# Crystals of space group P-3m1: net spin moment per atom, density of states near the Fermi level and formation energy

The net spin moment per atom, density of states near the Fermi level and formation energy given here for 15 crystals of space group P-3m1 are calculated values, obtained with rev-vdW-DF2 in VASP 6.6.1.

<table>
<tr><th>crystal</th><th>net moment per atom (μB)</th><th>DOS within 0.2 eV of the Fermi level (states/eV per atom)</th><th>formation energy (eV/atom)</th></tr>
<tr><td>VSnSe2S2</td><td>0.2</td><td>0.292</td><td>-0.57</td></tr>
<tr><td>Hf2VSe6</td><td>0.1</td><td>0.299</td><td>-1.09</td></tr>
<tr><td>HfVSe2S2</td><td>0.2</td><td>0.327</td><td>-1.19</td></tr>
<tr><td>ZrVSe2S2</td><td>0.2</td><td>0.345</td><td>-1.18</td></tr>
<tr><td>VSn2Se6</td><td>0.1</td><td>0.396</td><td>-0.40</td></tr>
<tr><td>VPt2Se6</td><td>0.1</td><td>0.405</td><td>-0.45</td></tr>
<tr><td>VPtSe4</td><td>0.2</td><td>0.451</td><td>-0.50</td></tr>
<tr><td>Cr2Ge2O5</td><td>0.5</td><td>0.525</td><td>-1.44</td></tr>
<tr><td>NbVSe2S2</td><td>0.1</td><td>0.604</td><td>-0.95</td></tr>
<tr><td>Fe2Ge2O5</td><td>0.8</td><td>0.633</td><td>-1.01</td></tr>
<tr><td>Ni2Ge2O5</td><td>0.3</td><td>0.726</td><td>-0.87</td></tr>
<tr><td>FeCl2</td><td>1.3</td><td>0.808</td><td>-0.84</td></tr>
<tr><td>CoH2O2</td><td>0.6</td><td>0.918</td><td>-0.86</td></tr>
<tr><td>FeBr2</td><td>1.3</td><td>0.942</td><td>-0.64</td></tr>
<tr><td>Co3Ni2Pd</td><td>1.1</td><td>1.188</td><td>0.06</td></tr>
</table>

The density of states near the Fermi level ranges from 0.292 states/eV per atom for VSnSe2S2 to 1.188 states/eV per atom for Co3Ni2Pd. As a rule, crystals whose density of states near the Fermi level is higher also have a larger net spin moment per atom. An exception is formed by VSn2Se6 and VSnSe2S2: VSn2Se6 has the higher density of states near the Fermi level (0.396 states/eV per atom against 0.292 states/eV per atom), yet its net spin moment per atom is smaller (0.1 μB against 0.2 μB). Crystals that contain selenium, 8 in number, average 0.390 states/eV per atom in density of states near the Fermi level, while the remaining crystals average 0.820 states/eV per atom.